# Volume per atom, band gap and density of crystals of space group R-3m

Here we look at 14 crystals of space group R-3m. The table shows their volume per atom, band gap and density. We calculated these values with optPBE-vdW, using VASP 6.6.1. Note the mean atomic mass in the table. It depends only on the formula and is not a calculation result.

```
crystal,volume per atom (Å³),band gap (eV),mean atomic mass (u),density (g/cm³)
TiAlN2,9.126,0.000,25.7,4.68
TiMoN2,9.957,0.000,43.0,7.16
AlCuO2,10.311,1.861,30.6,4.93
CuScO2,13.152,2.335,35.1,4.43
CdCN2,13.767,2.262,38.1,4.60
YCuO2,15.735,2.705,46.1,4.87
CdSiN2,16.112,0.000,42.1,4.34
CdGeN2,17.045,0.000,53.3,5.19
ScMn3S4,17.343,0.000,42.3,4.05
KInO2,17.582,0.606,46.5,4.39
AlSiS,22.139,1.140,29.0,2.18
SiGe,22.155,0.359,50.4,3.77
Sn2SeS3,25.335,0.648,68.8,4.51
GeBi2Te4,34.148,0.691,143.0,6.95
```

- There is a tendency in the table. Crystals with a larger volume per atom generally show a higher mean atomic mass. It holds for most crystals, but not necessarily for all.
- Not every crystal follows this trend. Compare AlSiS with TiMoN2. AlSiS has the larger volume per atom of the two, 22.139 Å³ against 9.957 Å³. Yet its mean atomic mass is lower, 29.0 u against 43.0 u.
- Take the 3 crystals that contain germanium. Their volume per atom averages 24.449 Å³. The other crystals average 15.505 Å³.